**Table of distance to the site's neighbours and change in volume per atom for point defects in crystals that contain zirconium**

Listed here are 11 point defects in crystals that contain zirconium with their distance to the site's neighbours and change in volume per atom, as calculated with SevenNet-l3i5 in SevenNet.

| crystal | crystal structure | defect | mean distance to neighbours (Å) | change in volume (%) |
|---|---|---|---|---|
| Zr3HfO8 | Pmm2 | 6.25% F | 2.19 | 0.555 |
| ZrSiO4 | I4_1/a | S-doped, cell of 24 atoms | 2.20 | 4.769 |
| Zr3N4 | Fd-3m | C-doped, cell of 28 atoms | 2.23 | 0.536 |
| ZrHfTi2O8 | Pmm2 | F-doped, cell of 24 atoms | 2.26 | 1.166 |
| Zr2Ti3N5 | R-3m | 20% O | 2.26 | 2.043 |
| Zr3Hf2NbN6 | P2/m | O-doped, cell of 24 atoms | 2.36 | 0.174 |
| ZrHfCN | R3m | 12.5% Pb | 2.49 | 2.103 |
| ZrInFeCo | F-43m | 25% Ta | 2.58 | -0.890 |
| La2Zr2O7 | Fd-3m | Cl-doped, cell of 44 atoms | 2.69 | 4.146 |
| ZrRuAs | P-62m | Nb-doped, cell of 27 atoms | 3.05 | -0.772 |
| Zr2Hf3Sn | Pmm2 | Na-doped, cell of 24 atoms | 3.23 | 0.641 |

Of the crystals listed, Na-doped Zr2Hf3Sn has the largest distance to the site's neighbours, 3.23 Å, and Zr3HfO8 with 6.25% F the smallest, 2.19 Å. Between distance to the site's neighbours and change in volume per atom there is no evident link in these data.